For 9 crystals that contain bismuth, band gaps were calculated with PBE in Quantum ESPRESSO 7.5 and are tabulated below. Structures were relaxed beforehand with r2SCAN. Mean atomic masses derive from the chemical formulas, not from the calculations.

```
crystal      structure  band gap (eV)  mean atomic mass (u)
NaBiF4            R-3m          4.524                 51.33
Cs3BiAs2F18        P-3          3.234                 45.81
LiTi2BiO6           R3          2.780                 40.76
ScAlBi2O6       P4/mmm          0.910                 58.59
WBi2O6            Cmce          0.788                 77.53
Li3Bi            Fm-3m          0.372                 57.45
Na3Bi         P6_3/mmc          0.000                 69.49
InAg9AuBi         Amm2          0.000                124.30
Mg4PbBi2P2      P4/mmm          0.000                 87.15
```

A higher mean atomic mass tends to go with a smaller band gap. An exception is NaBiF4: its mean atomic mass is higher than that of LiTi2BiO6 (51.33 u against 40.76 u), yet its band gap is larger (4.524 eV against 2.780 eV).